Table of bulk modulus and maximum zone-centre phonon frequency without LO shift for crystals of space group R3m

The table below gives the bulk modulus and maximum zone-centre phonon frequency without LO shift of 11 crystals of space group R3m, as calculated with SevenNet-l3i5 in SevenNet. The mean atomic mass is not a result of the calculations but follows directly from the formula.

\begin{tabular}{lrrr}
\hline
crystal & bulk modulus (GPa) & mean atomic mass (u) & max. phonon at Γ, no LO shift (cm⁻¹) \\
\hline
SiGe4Sn5 & 47.8 & 91.22 & 297 \\
CoRuSi2Sb2 & 133.5 & 76.62 & 288 \\
HfPbO2F2 & 98.2 & 75.95 & 614 \\
ZrSnPb2O6 & 114.3 & 72.03 & 734 \\
Lu2YAlN4 & 178.6 & 65.23 & 636 \\
BeGeAs2 & 73.2 & 57.87 & 517 \\
Fe2Co2Ni & 153.3 & 57.65 & 351 \\
SrHfO2F2 & 120.2 & 56.02 & 671 \\
ScAl2Ga2N5 & 172.8 & 30.84 & 758 \\
Mg3ScGaO6 & 136.2 & 25.78 & 648 \\
ZrSi7C8 & 185.8 & 23.99 & 870 \\
\hline
\end{tabular}

Where the mean atomic mass is higher, the bulk modulus is mostly lower. Against this tendency, CoRuSi2Sb2 has a higher mean atomic mass than BeGeAs2 (76.62 u against 57.87 u) and still a higher bulk modulus (133.5 GPa against 73.2 GPa). A further exception is found for Lu2YAlN4 and SrHfO2F2: Lu2YAlN4 has the higher mean atomic mass (65.23 u against 56.02 u), yet its bulk modulus is higher than that of SrHfO2F2 (178.6 GPa against 120.2 GPa).